Here we look at 7 crystals of space group P4mm that contain carbon. For each one, the table gives the density of states near the Fermi level and formation energy as calculated with PBE using VASP.

| crystal | DOS within 0.2 eV of the Fermi level (states/eV per atom) | formation energy (eV/atom) |
|---|---|---|
| MgTiOs2C4 | 0.47 | 0.4482 |
| MgHfOs2C4 | 0.50 | 0.3595 |
| MgZrOs2C4 | 0.51 | 0.3323 |
| MgV2C2 | 0.56 | −0.0141 |
| V2CdC2 | 0.60 | 0.1147 |
| SrV2C2 | 0.69 | −0.1456 |
| La3Ti3Al2C2 | 0.79 | −0.1875 |

One trend stands out: when the density of states near the Fermi level is higher, the formation energy is in most cases lower. Exceptions do occur, such as V2CdC2 compared with MgV2C2. With 0.60 states/eV per atom against 0.56 states/eV per atom, V2CdC2 has the higher density of states near the Fermi level, but its formation energy (0.1147 eV/atom) is higher than that of MgV2C2 (−0.0141 eV/atom). If we average separately, the 3 crystals that contain osmium reach a mean formation energy of 0.3800 eV/atom, and the rest reach −0.0581 eV/atom. Looking down the column, MgTiOs2C4 has the highest formation energy in the table (0.4482 eV/atom), while La3Ti3Al2C2 has the lowest (−0.1875 eV/atom).